Table of volume per atom and density for crystals that contain sulfur

This table gives the volume per atom and density of 10 crystals that contain sulfur, as obtained from PBE calculations carried out in CP2K. The mean atomic mass is given for reference. It depends only on the formula and was not computed.

```
crystal,volume per atom (Å³),mean atomic mass (u),density (g/cm³)
Cd4Te3S (P-43m),33.7,108.06,5.32
Pb6SeS5 (C2/m),28.0,123.54,7.33
HgS (wurtzite),27.2,116.33,7.10
Zn4CdTe2Se2S (Cm),26.5,81.91,5.13
Rb2Y2S3O (Pm),25.8,57.62,3.71
Zn2Cd2SeS3 (P3m1),24.1,66.34,4.57
YCd4SbS2O2 (P4/mmm),22.1,75.64,5.68
Zn2SeS (R3m),22.0,60.45,4.57
WSO2 (P4/mmm),17.1,61.97,6.01
LaTiSO2 (P4/mmm),15.4,50.17,5.41
```

- Among the crystals in the table, Cd4Te3S has the largest volume per atom (33.7 Å³) and LaTiSO2 has the smallest volume per atom (15.4 Å³).
- In most cases, a larger volume per atom goes together with a higher mean atomic mass.
- The trend does not hold for Rb2Y2S3O and YCd4SbS2O2. Although Rb2Y2S3O has the larger volume per atom of the two (25.8 Å³ against 22.1 Å³), its mean atomic mass is lower than that of YCd4SbS2O2 (57.62 u against 75.64 u).
- The mean volume per atom is 20.1 Å³ for the 4 crystals that contain oxygen and 26.9 Å³ for all other entries.

Since PBE usually gives slightly larger volumes than measured, the densities it gives are slightly too low. Whether all of these crystals can be made is not something these calculations show, and some exist only on paper.